Band gaps of crystals of space group Pm

For 8 crystals of space group Pm, the band gaps were calculated with RPBE using GPAW. The values are given below. Prior to these calculations, the geometries were relaxed using another method, PBE. The column with the mean atomic mass is derived from the formula, not from the calculated results.

\begin{tabular}{lrr}
\hline
crystal & band gap (eV) & mean atomic mass (u) \\
\hline
Cs3KAg2Bi2 & 0.9 & 134 \\
MgCdHg2Te3S & 0.2 & 119 \\
Cs3KAg2Sb2 & 1.2 & 112 \\
Cs3KAg2As2 & 1.0 & 100 \\
Ga4In2Sb3As2P & 0.0 & 88 \\
Ni2Pt2Si3Ge & 0.0 & 83 \\
Co8Si3Ge & 0.0 & 52 \\
FeCoNi2B4 & 0.0 & 34 \\
\hline
\end{tabular}

On the whole, mean atomic mass increases along with band gap: where the band gap is larger, the mean atomic mass is usually higher too. An exception is found for Cs3KAg2Sb2 and Cs3KAg2Bi2: Cs3KAg2Sb2 has the larger band gap of the two (1.2 eV against 0.9 eV), yet its mean atomic mass is lower (112 u against 134 u). This is also observed for Cs3KAg2As2 and MgCdHg2Te3S. Here, Cs3KAg2As2 is found to have the larger band gap of the two (1.0 eV, against 0.2 eV for MgCdHg2Te3S), but a mean atomic mass of 100 u, which is lower than the 119 u of MgCdHg2Te3S. The series Cs3KAg2As2 1.0 eV, Cs3KAg2Sb2 1.2 eV, Cs3KAg2Bi2 0.9 eV differs only in one element, taken from successive rows of the same group. No steady trend in band gap is found along it. A mean band gap of 1.0 eV is obtained for the 3 crystals that contain silver, compared with 0.0 eV for the others.